We calculated shear modulus, density and volume per atom for 10 crystals of three elements. The method was PET-OMAD-S, and the program was UPET 0.3.1.

```
crystal	structure	shear modulus (GPa)	density (g/cm³)	volume per atom (Å³)
Ca3MgGe2	Pn-3m	19	2.8	28.2
Al4Sb3P	Pmm2	30	3.9	26.6
In5As3N2	R3m	25	6.0	22.7
W2S5O	I4/mmm	42	5.0	22.6
LiCuCl2	Pmn2_1	8	3.1	19.2
ZrWSi2	Pmmm	68	8.7	15.8
Cu3Ag2Pt	Cm	49	12.0	13.9
TiSnN2	R-3m	76	6.7	12.1
TiAlN	I-4m2	63	4.2	11.6
W3Mo5N8	P-6m2	182	12.0	9.9
```

On the whole, the volume per atom drops as the shear modulus rises. The tendency does not hold for Al4Sb3P and LiCuCl2. Al4Sb3P has a higher shear modulus (30 GPa vs. 8 GPa). Its volume per atom is nonetheless larger (26.6 Å³ vs. 19.2 Å³).